For this exercise, 12 crystals that contain indium were calculated with rev-vdW-DF2 in VASP 6.6.1, and the table gives their minimum direct gaps. The crystal structures used here had been relaxed beforehand with PBEsol. Unlike the other columns, the mean atomic mass comes straight from the formula and not from the calculations.

| crystal | mean atomic mass (u) | minimum direct gap (eV) |
|---|---|---|
| InTlTe2 (I4/mcm) | 143.6 | 0.44 |
| InSbTe3 (Cm) | 123.9 | 0.64 |
| In2TeS (Pmn2_1) | 97.3 | 1.16 |
| In2S3 (Cc) | 65.2 | 1.53 |
| AlIn5N6 (Cm) | 57.1 | 0.20 |
| ScInN2 (P-6m2) | 46.9 | 0.62 |
| ScInN2 (Pmmn) | 46.9 | 1.96 |
| ScInO3 (P6_3/mmc) | 41.6 | 2.42 |
| Sc2InN3 (P-3m1) | 41.1 | 2.11 |
| ScAlInN3 (P3m1) | 38.1 | 2.25 |
| AlInO3 (R3c) | 38.0 | 2.51 |
| Sc2GaInO6 (P-3m1) | 37.0 | 2.21 |

The largest minimum direct gap in the table is that of AlInO3, at 2.51 eV. At the other end stands AlIn5N6, with 0.20 eV. If we order the crystals by minimum direct gap, the mean atomic mass mostly falls along the list. Check InSbTe3 and AlIn5N6 for yourself. InSbTe3 has the larger minimum direct gap (0.64 eV, against 0.20 eV for AlIn5N6), yet its mean atomic mass (123.9 u) is higher than that of AlIn5N6 (57.1 u). Of the crystals in the table, 3 contain oxygen. Their mean minimum direct gap is 2.38 eV, compared with 1.21 eV for all the others.